# Calculated density, formation energy and mean nearest-neighbour distance of crystals of space group Pm-3n

So far, 7 crystals of space group Pm-3n have been calculated with SevenNet-0 in SevenNet, and their density, formation energy and mean nearest-neighbour distance are listed in the table. Unlike the other columns, the mean atomic mass comes from the formula and not from the calculations.

```
crystal  mean atomic mass (u)  density (g/cm³)  formation energy (eV/atom)  mean nearest-neighbour distance (Å)
V3Pt                       87            10.32                      -0.440                               2.4808
PtW3                      187            19.32                      -0.129                               2.5965
Nb3Rh                      95             9.09                      -0.283                               2.6692
Nb3Ga                      87             8.25                      -0.187                               2.6746
Nb3Al                      76             7.18                      -0.200                               2.6816
Nb3Au                     119            10.87                      -0.091                               2.7065
Nb3In                      98             8.59                       0.036                               2.7484
```

Crystals with a larger mean nearest-neighbour distance mostly have a higher formation energy as well, though not in every case. Against this trend, Nb3Al has a larger mean nearest-neighbour distance than PtW3 (2.6816 Å and 2.5965 Å), but its formation energy of -0.200 eV/atom is lower than the -0.129 eV/atom of PtW3. With one element moving down its group, the mean nearest-neighbour distance changes without a single direction: Nb3Al 2.6816 Å, Nb3Ga 2.6746 Å, Nb3In 2.7484 Å. For mean nearest-neighbour distance, the range runs from 2.4808 Å for V3Pt up to 2.7484 Å for Nb3In.